### Crystals of two elements and their volume per atom and shear modulus

For 8 crystals of two elements, we calculated the volume per atom and shear modulus with LDA as implemented in VASP.

```
crystal	volume per atom (Å³)	shear modulus (GPa)
CaLi2 (cubic Laves)	25.578	8
AlP (zinc blende)	20.158	47
SnSe (rock salt)	25.720	32
NiAg (WC type)	13.156	59
MgS (wurtzite)	21.928	18
Pd3Pb (Cu3Au type)	16.065	57
NiIr3 (P4/mmm)	13.045	199
AlSb (zinc blende)	28.795	30
```

NiIr3 shows the highest shear modulus, 199 GPa. At the other end, CaLi2 has the lowest shear modulus, 8 GPa. On the whole, the volume per atom and the shear modulus move in opposite directions, with a larger volume per atom mostly matching a lower shear modulus. A departure from this pattern appears for SnSe and MgS. The volume per atom is larger for SnSe (25.720 Å³) than for MgS (21.928 Å³), yet the shear modulus is higher for SnSe (32 GPa) than for MgS (18 GPa). NiAg and NiIr3 match closely in volume per atom (13.156 Å³, 13.045 Å³) but not in shear modulus (59 GPa, 199 GPa).